## Crystals of space group R-3c: transverse speed of sound, lattice parameter c and shear modulus

The table below lists the transverse speed of sound, lattice parameter c and shear modulus of 6 crystals of space group R-3c, as calculated with SevenNet-l3i5+D3(BJ) in SevenNet.

| crystal | transverse speed of sound (km/s) | c (Å) | shear modulus (GPa) |
|---|---|---|---|
| NaBiO3 | 2.386 | 14.01 | 39 |
| LiAsO3 | 2.441 | 14.38 | 24 |
| LuScO3 | 2.448 | 14.32 | 41 |
| TaCuO3 | 2.468 | 14.23 | 53 |
| Ca4PdS6 | 2.697 | 13.33 | 24 |
| CdGeO3 | 2.974 | 13.01 | 64 |

Of the crystals listed, CdGeO3 has the highest transverse speed of sound, 2.974 km/s, and NaBiO3 the lowest, 2.386 km/s. A tendency can be seen in the table: a larger lattice parameter c mostly comes with a lower transverse speed of sound. An exception is LuScO3. Its lattice parameter c of 14.32 Å exceeds the 14.01 Å of NaBiO3, but its transverse speed of sound, 2.448 km/s, is higher than that of NaBiO3, 2.386 km/s.